Computed values of Poisson's ratio, maximum zone-centre phonon frequency without LO shift, minimum optical phonon frequency and longitudinal speed of sound for crystals of three elements

The table lists the Poisson's ratio, maximum zone-centre phonon frequency without LO shift, minimum optical phonon frequency and longitudinal speed of sound of 11 crystals of three elements, all calculated with PBE in VASP.

```
crystal          structure  Poisson's ratio  max. phonon at Γ, no LO shift (cm⁻¹)  min. optical phonon at Γ (cm⁻¹)  longitudinal speed of sound (km/s)
ZnNi2Re               Pmmm            0.331                                 244.2                            93.18                                 5.0
Pb5Te4Se              C2/m            0.246                                 108.6                            21.64                                 3.0
Be3HgS4               P3m1            0.261                                 625.2                            43.43                                 5.6
Y3GaN4               P-43m            0.369                                 562.8                           144.45                                 5.7
NiPtRu2               P4mm            0.273                                 236.9                           104.88                                 5.6
SrNbO3    cubic perovskite            0.292                                 578.9                            89.70                                 7.1
Al3NiCu2             P-3m1            0.331                                 320.0                           106.63                                 5.9
K2BaS2               P-3m1            0.279                                 195.1                            73.31                                 3.9
Sc3AlGe              Pm-3m            0.242                                 374.3                           −31.11                                 6.0
CoNiB2                Amm2            0.297                                 747.4                           230.66                                 7.9
AgIrW2                Pmm2            0.307                                 215.9                            81.43                                 4.9
```

Crystals with a higher minimum optical phonon frequency mostly had a higher Poisson's ratio as well. One counterexample was NiPtRu2, whose minimum optical phonon frequency of 104.88 cm⁻¹ was higher than that of AgIrW2, at 81.43 cm⁻¹. Its Poisson's ratio, 0.273, was nevertheless lower than the 0.307 found for AgIrW2. The minimum optical phonon frequency of NiPtRu2, 104.88 cm⁻¹, was close to that of Al3NiCu2, 106.63 cm⁻¹. Their Poisson's ratios differed clearly, however: 0.273 against 0.331. In the table of phonon frequencies, a negative value was used to record an imaginary frequency, which showed that the structure in this form was not stable.